Calculations with r2SCAN in the unnamed plane-wave code provide the maximum shift of a host atom, maximum gap near the Fermi level and outward shift of the neighbours of the 12 calcium vacancies shown in the table below.

\begin{tabular}{lrrrrr}
\hline
crystal & crystal structure & defect & max. shift of a host atom (Å) & max. gap near the Fermi level (eV) & mean outward shift of neighbours (Å) \\
\hline
CaTiO3 & cubic perovskite & Ca vacancy, cell of 39 atoms & 0.118 & 2.5 & 0.12 \\
Ca3As2P & P-62m & Ca vacancy (site 2 of 2), cell of 35 atoms & 0.133 & 0.2 & 0.07 \\
SrCaF4 & P4/mmm & Ca vacancy, cell of 47 atoms & 0.233 & 7.6 & 0.22 \\
CaSeO4 & I4\_1/a & Ca vacancy, cell of 23 atoms & 0.218 & 4.1 & 0.05 \\
CaLa2S4 & I-42d & Ca vacancy, cell of 27 atoms & 0.652 & 1.8 & 0.20 \\
CaCl2O4 & – & Ca vacancy, sheet, cell of 27 atoms & 0.460 & 3.2 & 0.42 \\
Ca3GeO & Imma & Ca vacancy (11-fold site), cell of 29 atoms & 0.407 & 0.3 & 0.10 \\
CaC2 & I4/mmm & Ca vacancy, cell of 47 atoms & 0.125 & 1.7 & 0.05 \\
Ca3Zn2Cu2P4 & P-3m1 & Ca vacancy (next to 6 Cu and 6 P), cell of 32 atoms & 0.052 & 0.4 & -0.01 \\
Ca3SiO5 & R3m & Ca vacancy (site 1 of 3), cell of 26 atoms & 0.536 & 3.6 & 0.25 \\
Ba2CaWO6 & I4/m & Ca vacancy, cell of 39 atoms & 0.185 & 3.4 & 0.04 \\
CsCaH3 & R-3m & Ca vacancy, −1\% biaxial strain in the (111) plane, cell of 44 atoms & 0.151 & 3.2 & 0.09 \\
\hline
\end{tabular}

The table shows a broad tendency for the outward shift of the neighbours to follow the maximum shift of a host atom: where the maximum shift of a host atom is larger, the outward shift of the neighbours is usually larger too. The Ca vacancy in CaSeO4 departs from this tendency. Its maximum shift of a host atom is larger than that of the Ca vacancy in CaTiO3 (0.218 Å against 0.118 Å), yet its outward shift of the neighbours is smaller (0.05 Å against 0.12 Å). Of the crystals listed, the Ca vacancy in CaLa2S4 has the largest maximum shift of a host atom, at 0.652 Å, and the Ca vacancy in Ca3Zn2Cu2P4 the smallest maximum shift of a host atom, at 0.052 Å.